Listed below are the distance to the site's neighbours and change in volume per atom of 11 point defects in crystals that contain silicon, each computed at the PET-OMat-S level with UPET.

```
crystal,crystal structure,defect,mean distance to neighbours (Å),change in volume (%)
CoNi3Si8,Pm-3m,"Ag-doped, cell of 24 atoms",2.504,4.183
Si5Ge6Sn,Pm,"Sb-doped, cell of 24 atoms",2.630,2.406
Si2Ge3SnN8,Pm,"O-doped, cell of 28 atoms",1.931,0.939
SiGe5C6,P31m,20% Al,2.014,0.886
Si3Ge2Sn,P3m1,"Ga-doped, cell of 24 atoms",2.470,0.696
PdPtSi2,P2_1/m,"6.25% Ge, −3% biaxial strain in the (010) plane",2.657,0.478
Si5Ge3Sn2,R3m,16.7% As,2.634,0.443
Si2Ge7Sn,R3m,16.7% Ga,2.491,0.412
ZnSiN2,R3m,"Al-doped, cell of 28 atoms",1.802,0.308
TiNiSi,half-Heusler,25% Co,2.395,-0.012
Si2Ge2SnC,Imm2,"Ga-doped, cell of 30 atoms",2.164,-1.571
```

Of the crystals in the table, PdPtSi2 with 6.25% Ge had the largest distance to the site's neighbours (2.657 Å) and Al-doped ZnSiN2 the smallest distance to the site's neighbours (1.802 Å). The data gave no indication that the change in volume per atom and the distance to the site's neighbours were related.